This table holds calculated values for 10 point defects in crystals that contain aluminium. It gives their density of states near the Fermi level and maximum atomic spin moment. LDA in SIESTA was used. The geometries used here were relaxed with another method, PBE.

```
crystal      crystal structure                               defect  DOS within 0.4 eV of the Fermi level (states/eV per atom)  max. spin moment of an atom (μB)
Al6CoRh3Ru2               Pmmm                             16.7% Fe                                                      0.438                             1.537
Al2CoCu                 P4/mmm  Cu-on-Al antisite, cell of 32 atoms                                                      0.488                             0.001
Al3CoAg2                  P3m1           Cd-doped, cell of 24 atoms                                                      0.499                             0.532
Al6Co5Ru                P4/mmm           Mn-doped, cell of 24 atoms                                                      0.533                             1.830
Zn2Al3Ni5               P4/mmm                               20% Fe                                                      0.580                             2.382
TaAl3               Cu3Au type           Fe-doped, cell of 32 atoms                                                      0.590                             0.685
Mn2AlInGe2                P4mm                               25% Si                                                      0.631                             1.965
TiAl4Cu                 P4/nmm            V-doped, cell of 24 atoms                                                      0.685                             0.007
Al2CoNi                   P2/m                               25% Cu                                                      0.769                             0.260
AlCoIr2                  P-3m1           Ni-doped, cell of 32 atoms                                                      0.908                             1.651
```

The maximum atomic spin moment is largest for Zn2Al3Ni5 with 20% Fe (2.382 μB) and smallest for the Cu-on-Al antisite in Al2CoCu (0.001 μB). The density of states near the Fermi level and the maximum atomic spin moment show no clear relation in this table. For Zn2Al3Ni5 with 20% Fe, the density of states near the Fermi level is 0.580 states/eV per atom and the maximum atomic spin moment is 2.382 μB. For Fe-doped TaAl3, they are 0.590 states/eV per atom and 0.685 μB. So the density of states near the Fermi level matches closely, but the maximum atomic spin moment clearly differs.